Crystals of space group P-3m1: minimum optical phonon frequency, longitudinal speed of sound, transverse speed of sound and shear modulus

For 13 crystals of space group P-3m1, the minimum optical phonon frequency, longitudinal speed of sound, transverse speed of sound and shear modulus were calculated at the PET-OMat-S level using UPET. The results are collected in the following table.

```
crystal    min. optical phonon at Γ (cm⁻¹)  longitudinal speed of sound (km/s)  transverse speed of sound (km/s)  shear modulus (GPa)
Ga2PbH2                              -64.3                                 2.7                              1.18                 9.93
In4Au3Sn2                             26.6                                 2.6                              1.23                14.25
CuPd3Sn4                              61.2                                 3.6                              1.50                19.80
PdPtTe4                               33.0                                 3.2                              1.73                26.06
MnCoTe2                              122.0                                 3.4                              1.96                29.57
In3Co2Ni                             101.9                                 4.3                              2.08                40.26
Ni2RuSi6                              65.5                                 6.2                              2.48                31.47
VFeAs2                               182.7                                 5.3                              2.78                55.31
Ba2SrSi6                              62.4                                 5.0                              3.02                35.58
Hf8Al4CN3                             34.5                                 5.1                              3.03                94.44
TaMoC2                               127.4                                 6.8                              3.89               169.68
Zr2RuN3                              108.0                                 7.4                              4.12               136.86
ZrNbC2                                93.6                                 8.1                              4.82               164.53
```

In general, the higher the shear modulus, the higher the minimum optical phonon frequency, although the trend is not strict. An exception: Hf8Al4CN3 has a higher shear modulus than MnCoTe2 (94.44 GPa and 29.57 GPa), but the minimum optical phonon frequency of Hf8Al4CN3, 34.5 cm⁻¹, is lower than that of MnCoTe2, 122.0 cm⁻¹. Of all entries, VFeAs2 has the highest minimum optical phonon frequency (182.7 cm⁻¹) and Ga2PbH2 the lowest (-64.3 cm⁻¹).

A phonon frequency reported as negative in the table is an imaginary frequency. We conclude that the structure cannot be stable in the form considered.